## Effective hole mass, Poisson's ratio, volume per atom and density for a set of crystals that contain nitrogen

Below are 14 crystals that contain nitrogen with their effective hole mass, Poisson's ratio, volume per atom and density, all calculated with rev-vdW-DF2 using VASP 6.6.1.

| crystal | structure | hole mass (mₑ) | Poisson's ratio | volume per atom (Å³) | density (g/cm³) |
|---|---|---|---|---|---|
| B3PN2 | R32 | 0.88 | 0.22 | 12.496 | 2.025 |
| B3PN2 | Cm | 0.40 | 0.24 | 9.652 | 2.621 |
| B3AsN2 | R32 | 1.06 | 0.24 | 13.272 | 2.823 |
| GaB5N6 | P-62m | 0.92 | 0.25 | 9.642 | 2.982 |
| AlN | wurtzite | 0.70 | 0.24 | 10.543 | 3.228 |
| B3SbN2 | R32 | 1.56 | 0.27 | 14.615 | 3.450 |
| B3AsN2 | Cm | 0.33 | 0.25 | 10.546 | 3.552 |
| B3SbN2 | P31m | 0.80 | 0.16 | 13.776 | 3.660 |
| Ag2C2SN2O | Pm | 0.82 | 0.37 | 17.206 | 3.810 |
| AgCNO | P2_1/m | 1.49 | 0.35 | 14.947 | 4.163 |
| GaBAsN | Amm2 | 0.29 | 0.33 | 16.717 | 4.208 |
| InBAsN | Amm2 | 0.20 | 0.37 | 19.793 | 4.500 |
| BSbN2 | P-3m1 | 0.59 | 0.28 | 14.045 | 4.746 |
| Ga5BN6 | P-62m | 1.94 | 0.29 | 12.831 | 4.783 |

Where the Poisson's ratio is higher, the density tends to be higher as well. An exception: GaB5N6 has a higher Poisson's ratio than B3SbN2 (P31m) (0.25 against 0.16), and still its density of 2.982 g/cm³ is lower than that of B3SbN2 (P31m), 3.660 g/cm³. The 11 crystals that contain boron have a mean Poisson's ratio of 0.26, the others one of 0.32.